Calculated effective hole mass and band gap of single layers

For 7 single layers, the effective hole mass and band gap were calculated with optB88-vdW. The program used was SIESTA 5.4.2. The table below shows the results. Before these calculations, the structures had been relaxed with PBE+D3(BJ), which is a different method.

| crystal | hole mass (mₑ) | band gap (eV) |
|---|---|---|
| Hf4Se5S3 | 0.189 | 0.67 |
| HfS3 | 0.459 | 1.07 |
| GaInSe2 | 3.041 | 1.65 |
| W3MoSe2S6 | 0.509 | 1.76 |
| MoSeS | 0.673 | 1.61 |
| Bi3SbTe5Se | 0.460 | 0.97 |
| Cu2WSe2S2 | 0.519 | 1.49 |

Crystals with a larger band gap mostly have a larger effective hole mass as well. This is a tendency, not a strict rule. Compare W3MoSe2S6 and MoSeS. W3MoSe2S6 has the larger band gap, 1.76 eV against 1.61 eV. Its effective hole mass, however, is smaller: 0.509 mₑ against 0.673 mₑ. Of all crystals in the table, GaInSe2 has the largest effective hole mass and Hf4Se5S3 the smallest.